We calculated the band gaps of 8 crystals that contain gallium with SCAN, using VASP, and collected the results in the table. The structures used here come from an earlier relaxation with PBEsol, a different method. The mean atomic mass is not a calculated result. It follows directly from the formula.

| crystal | structure | band gap (eV) | mean atomic mass (u) |
|---|---|---|---|
| Y2GaRe4GeC2 | Amm2 | 0.00 | 108.9 |
| AlGaInSb3 | Imm2 | 0.31 | 96.1 |
| Ga6Sb5As | Cm | 0.00 | 91.8 |
| Ga6AgIr | P-6m2 | 0.00 | 89.8 |
| Ga4SbAs3 | Cm | 0.00 | 78.2 |
| GaIn3P4 | P3m1 | 0.81 | 67.3 |
| GaAgO2 | P6_3/mmc | 1.06 | 52.4 |
| Al2GaN3 | P3m1 | 3.37 | 27.6 |

There is a clear tendency in the table. Crystals whose band gap is larger usually have a mean atomic mass that is lower. One pair that goes against it is AlGaInSb3 (band gap 0.31 eV, mean atomic mass 96.1 u) and Ga4SbAs3 (band gap 0.00 eV, mean atomic mass 78.2 u). AlGaInSb3 has the larger band gap, yet its mean atomic mass is higher.